This table gathers calculated density and formation energy for 7 crystals of space group R3m. The calculations were done in Quantum ESPRESSO 7.5 with PBE.

| crystal | density (g/cm³) | formation energy (eV/atom) |
|---|---|---|
| Si3Ge3C2 | 4.154 | 0.453 |
| Si3Ge2Sn5 | 4.745 | 0.120 |
| Li2Zn | 2.657 | -0.061 |
| Ga7SbAs2P4 | 4.584 | -0.327 |
| Hf2Ti2C3N | 9.267 | -1.138 |
| MgZn4O5 | 4.941 | -1.649 |
| Zn2AlGaIn2O8 | 5.859 | -1.815 |

On the whole, the formation energy goes down as the density goes up: where the density is higher, the formation energy tends to be lower. The tendency does not hold everywhere. Compare Si3Ge3C2 and Li2Zn: the density is 4.154 g/cm³ for Si3Ge3C2 and 2.657 g/cm³ for Li2Zn, while the formation energy is 0.453 eV/atom for Si3Ge3C2 and -0.061 eV/atom for Li2Zn, so the formation energy of Si3Ge3C2 is higher.